For 11 films with (11-20) faces, the density of states near the Fermi level and maximum atomic spin moment were calculated with PBEsol, using SIESTA. The results are given in the table below.

```json
[
  {"crystal": "MnCoNi(11-20)", "crystal structure": "P3m1", "film": "3.6 Å", "DOS within 0.2 eV of the Fermi level (states/eV per atom)": 1.247, "max. spin moment of an atom (μB)": 4.077},
  {"crystal": "Cr2SbTe(11-20)", "crystal structure": "P-6m2", "film": "6.0 Å", "DOS within 0.2 eV of the Fermi level (states/eV per atom)": 0.551, "max. spin moment of an atom (μB)": 3.628},
  {"crystal": "NbMnAs2(11-20)", "crystal structure": "P-3m1", "film": "3.4 Å", "DOS within 0.2 eV of the Fermi level (states/eV per atom)": 0.500, "max. spin moment of an atom (μB)": 3.419},
  {"crystal": "CoRh(11-20)", "crystal structure": "R-3m", "film": "7.8 Å", "DOS within 0.2 eV of the Fermi level (states/eV per atom)": 1.499, "max. spin moment of an atom (μB)": 1.950},
  {"crystal": "CoCu(11-20)", "crystal structure": "WC type", "film": "6.1 Å", "DOS within 0.2 eV of the Fermi level (states/eV per atom)": 1.131, "max. spin moment of an atom (μB)": 1.878},
  {"crystal": "CoNiCu4(11-20)", "crystal structure": "R-3m", "film": "3.8 Å", "DOS within 0.2 eV of the Fermi level (states/eV per atom)": 1.382, "max. spin moment of an atom (μB)": 1.792},
  {"crystal": "Co2RhRu2(11-20)", "crystal structure": "R3m", "film": "6.5 Å", "DOS within 0.2 eV of the Fermi level (states/eV per atom)": 1.429, "max. spin moment of an atom (μB)": 1.689},
  {"crystal": "CoRu(11-20)", "crystal structure": "R-3m", "film": "7.7 Å", "DOS within 0.2 eV of the Fermi level (states/eV per atom)": 1.493, "max. spin moment of an atom (μB)": 1.506},
  {"crystal": "TiAlO3(11-20)", "crystal structure": "R3c", "film": "9.9 Å", "DOS within 0.2 eV of the Fermi level (states/eV per atom)": 0.408, "max. spin moment of an atom (μB)": 1.060},
  {"crystal": "Ni(11-20)", "crystal structure": "hcp", "film": "4.9 Å", "DOS within 0.2 eV of the Fermi level (states/eV per atom)": 1.974, "max. spin moment of an atom (μB)": 0.750},
  {"crystal": "NiCu(11-20)", "crystal structure": "R-3m", "film": "5.0 Å", "DOS within 0.2 eV of the Fermi level (states/eV per atom)": 1.234, "max. spin moment of an atom (μB)": 0.526}
]
```

At the upper end of the density of states near the Fermi level values is Ni(11-20), with 1.974 states/eV per atom. At the lower end is TiAlO3(11-20), with 0.408 states/eV per atom. In this table, the density of states near the Fermi level and the maximum atomic spin moment show no clear relation to each other. Averaged over the 4 crystals that contain nickel, the density of states near the Fermi level is 1.459 states/eV per atom, compared with 1.002 states/eV per atom for the rest.